**Crystals that contain tantalum: effective hole mass, effective electron mass and minimum direct gap**

Using TPSS as implemented in VASP, we obtain the effective hole mass, effective electron mass and minimum direct gap of 7 crystals that contain tantalum, shown in the table. The calculations start from structures relaxed with PBE. Unlike the other columns, the mean atomic mass comes directly from the formula rather than from the calculations.

```
crystal,structure,hole mass (mₑ),mean atomic mass (u),electron mass (mₑ),minimum direct gap (eV)
Li2TaPO6,R3,2.6,32.2,1.259,4.04
Ta3SbO10,Pm,2.3,58.9,0.958,2.43
Li2TaAsO6,R3,2.3,36.6,0.711,3.28
Li2TaSbO6,R3,2.2,41.3,0.679,3.51
TaBiO4,Cmmm,0.4,75.7,0.639,1.91
Li2TaNbS6,R3,0.7,48.0,0.553,0.99
Ta3N5,Cmcm,0.5,76.6,0.414,1.50
```

With 2.6 mₑ, Li2TaPO6 tops the table in effective hole mass, and TaBiO4 comes last with 0.4 mₑ. The data show a broad trend in which the effective hole mass is larger where the effective electron mass is larger. The tendency does not hold for TaBiO4 and Li2TaNbS6. With an effective electron mass of 0.639 mₑ, TaBiO4 exceeds Li2TaNbS6 (0.553 mₑ) in this respect, but its effective hole mass of 0.4 mₑ is smaller than that of Li2TaNbS6, which is 0.7 mₑ.